Table of point defects in crystals that contain antimony with their computed outward shift of the neighbours, maximum atomic spin moment and maximum shift of a host atom

For 13 point defects in crystals that contain antimony we calculated the outward shift of the neighbours, maximum atomic spin moment and maximum shift of a host atom with PBEsol in VASP 6.6.1, and the table collects the results.

| crystal | crystal structure | defect | mean outward shift of neighbours (Å) | max. spin moment of an atom (μB) | max. shift of a host atom (Å) |
|---|---|---|---|---|---|
| FeCo2WSb2 | Pmma | Sb vacancy (next to 5 Co, 4 Fe and 2 W), cell of 23 atoms | -0.4 | 2.43 | 1.12 |
| K3Sb | Fm-3m | K vacancy (next to 4 K and 4 Sb), cell of 31 atoms | -0.5 | 0.06 | 1.12 |
| Rb2Ca2SbAs | P4mm | Ca vacancy, +1.5% biaxial strain in the (001) plane, cell of 23 atoms | 0.1 | 0.17 | 0.58 |
| CaMn2Sb2 | P-3m1 | Ca-on-Sb antisite, −2.4% biaxial strain in the (0001) plane, cell of 30 atoms | -0.3 | 3.65 | 0.57 |
| Al7Sb2As2P3 | R3m | Sb vacancy (site 1 of 2), cell of 55 atoms | -0.2 | 0.06 | 0.48 |
| Na3SbO3 | I-43m | Na vacancy, cell of 27 atoms | 0.1 | 0.07 | 0.28 |
| Sr2SbCl | P3m1 | Sb vacancy, cell of 35 atoms | -0.1 | 0.02 | 0.23 |
| Ga5Sb2AsP2 | Cm | Ga-on-Sb antisite (site 2 of 2), cell of 30 atoms | -0.2 | 0.00 | 0.22 |
| Sb2Te2Se | – | Sb vacancy, sheet, cell of 34 atoms | -0.1 | 0.06 | 0.17 |
| In2SbAs | R3m | In-on-As antisite (site 1 of 2), cell of 32 atoms | 0.1 | 0.01 | 0.11 |
| TiCoSb | half-Heusler | Ti-on-Sb antisite, cell of 24 atoms | -0.1 | 0.22 | 0.10 |
| FeNi6Sb | P4/mmm | Sb-on-Fe antisite, cell of 32 atoms | 0.1 | 2.97 | 0.08 |
| MnNiSb | half-Heusler | Sb vacancy, cell of 23 atoms | 0.0 | 3.71 | 0.04 |

Of all the crystals here, the Sb vacancy in MnNiSb has the largest maximum atomic spin moment, at 3.71 μB, and the Ga-on-Sb antisite in Ga5Sb2AsP2 has the smallest, at 0.00 μB. The maximum shift of a host atom and the maximum atomic spin moment seem unrelated for these crystals, at least in any way the table makes clear. The 4 crystals that contain arsenic have a mean maximum atomic spin moment of 0.06 μB. For the rest, the mean is 1.47 μB.